Computed formation energy, mean nearest-neighbour distance and longitudinal speed of sound in crystals of space group R3m

The following table gives the formation energy, mean nearest-neighbour distance and longitudinal speed of sound of 15 crystals of space group R3m. Every value in it was calculated with MACE-MPA-0 in MACE 0.3.16.

| crystal | formation energy (eV/atom) | mean nearest-neighbour distance (Å) | longitudinal speed of sound (km/s) |
|---|---|---|---|
| SrTiO3 | -3.2976 | 2.052 | 6.6 |
| ZnAl3GaCdO8 | -2.4581 | 1.960 | 7.2 |
| Mg3CdSiSnO8 | -2.3383 | 1.908 | 7.0 |
| Mg2Pb3SeS4 | -0.8277 | 2.817 | 3.8 |
| RbK3SeS4 | -0.6734 | 2.771 | 3.2 |
| Na4ZnAsP | -0.4042 | 2.655 | 4.4 |
| In4CdAs4Se | -0.3183 | 2.668 | 3.8 |
| Ni2MoSi3 | -0.1928 | 2.341 | 6.3 |
| Al4InSb5 | -0.1473 | 2.698 | 4.2 |
| NbSi4C5 | -0.1343 | 1.926 | 9.3 |
| GaIn3Sb4 | -0.1183 | 2.796 | 3.5 |
| BiSb6As | 0.0148 | 2.866 | 2.7 |
| VSi2B | 0.0228 | 2.193 | 6.9 |
| Fe2Co2Ni | 0.0607 | 2.494 | 5.1 |
| MoSiC2 | 0.1436 | 1.928 | 7.2 |

I find the highest longitudinal speed of sound for NbSi4C5, at 9.3 km/s, and the lowest for BiSb6As, at 2.7 km/s. Where the mean nearest-neighbour distance is larger, the longitudinal speed of sound is mostly lower. I would point to Mg2Pb3SeS4 and RbK3SeS4 as a case that goes against this. Although Mg2Pb3SeS4 has the larger mean nearest-neighbour distance (2.817 Å, compared with 2.771 Å), its longitudinal speed of sound (3.8 km/s) is higher than that of RbK3SeS4 (3.2 km/s). The 5 crystals that contain silicon have a mean longitudinal speed of sound of 7.3 km/s, the others one of 4.5 km/s.